Shear modulus, lattice parameter a and transverse speed of sound of crystals with the rock-salt structure from calculation

The following table summarizes the shear modulus, lattice parameter a and transverse speed of sound calculated for 16 crystals with the rock-salt structure, where every calculation used r2SCAN in VASP.

| crystal | shear modulus (GPa) | a (Å) | transverse speed of sound (km/s) |
|---|---|---|---|
| KH | 11 | 5.6603 | 2.77 |
| BeSe | 69 | 4.9170 | 3.75 |
| BaSe | 23 | 6.6724 | 2.19 |
| WC | 177 | 4.3713 | 3.37 |
| SiC | 246 | 4.0302 | 7.77 |
| SrSe | 30 | 6.2792 | 2.59 |
| KCl | 10 | 6.2892 | 2.29 |
| YN | 129 | 4.8962 | 4.70 |
| CaSe | 37 | 5.9430 | 3.13 |
| LaP | 48 | 6.0660 | 3.08 |
| SiGe | 35 | 5.2027 | 2.70 |
| LiCl | 24 | 5.0912 | 3.36 |
| HgSe | 18 | 5.7496 | 1.38 |
| GaN | 161 | 4.2239 | 4.68 |
| SnBi | 26 | 6.3144 | 1.72 |
| SnSb | 30 | 6.1335 | 2.10 |

- In general, a higher transverse speed of sound goes along with a higher shear modulus in this set.
- For KH and SnSb the tendency does not hold. With 2.77 km/s, the transverse speed of sound of KH is higher than the 2.10 km/s of SnSb, yet its shear modulus, 11 GPa, is lower than 30 GPa.
- While the transverse speed of sound hardly differs between WC (3.37 km/s) and LiCl (3.36 km/s), the shear modulus does, being 177 GPa for the former and 24 GPa for the latter.
- Among the crystals in the table, SiC has the highest shear modulus (246 GPa), whereas KCl has the lowest (10 GPa).
- The series CaSe 37 GPa, SrSe 30 GPa, BaSe 23 GPa shows a shear modulus that decreases with every step down the group of the changing element.